Below are the c-axis product of resistivity and mean free path, basal-plane Drude plasma energy and elastic constant C44 of 7 crystals that contain gallium. None of these values is measured: each was calculated with PBEsol, using the unnamed plane-wave code.

```
crystal,structure,c-axis product of resistivity and mean free path (×10⁻¹⁶ Ω m²),basal-plane Drude plasma energy (eV),C44 (GPa)
Zn3Ga2,R-3m,6.179,9.8,8
GaAg2Au,P-6m2,13.797,7.2,30
CaZn3Ga,I4mm,10.065,6.5,31
SrGa3Pt,I4mm,17.085,5.9,35
Ti2GaC,R-3m,39.191,4.4,87
TiGaRu2,P4/mmm,7.769,4.4,106
NbGaCo2,P4/mmm,9.027,5.4,122
```

If the crystals are compared in pairs, the one with the higher basal-plane Drude plasma energy usually has the lower elastic constant C44. Compare NbGaCo2 with Ti2GaC: NbGaCo2 has the higher basal-plane Drude plasma energy (5.4 eV against 4.4 eV) but the higher elastic constant C44 (122 GPa against 87 GPa). NbGaCo2 has the highest elastic constant C44 in the table, at 122 GPa, whereas the lowest elastic constant C44 belongs to Zn3Ga2, at 8 GPa.